**Calculated lattice parameter c and refractive index of crystals of space group I-42d that contain sulfur**

For 7 crystals of space group I-42d that contain sulfur, the lattice parameter c and refractive index were computed at the r2SCAN level with the unnamed plane-wave code. The results are collected in the table.

```
crystal   c (Å)  long-wavelength refractive index
LiAlS2   10.212                               2.0
Mg2SeS   11.588                               2.0
LiGaS2   10.278                               2.1
LiInS2   11.227                               2.1
SnS2      9.895                               2.2
LiBS2     8.207                               2.3
AuBS2     8.950                               3.0
```

The lattice parameter c ranges from 8.207 Å for LiBS2 to 11.588 Å for Mg2SeS. The lattice parameter c is mostly smaller where the refractive index is higher. This tendency is not followed by LiInS2 and LiAlS2. Although LiInS2 has the higher refractive index (2.1 against 2.0), its lattice parameter c is larger (11.227 Å against 10.212 Å). The series LiBS2 8.207 Å, LiAlS2 10.212 Å, LiGaS2 10.278 Å, LiInS2 11.227 Å differs only in one element, taken successively further down its group. The lattice parameter c increases at every step.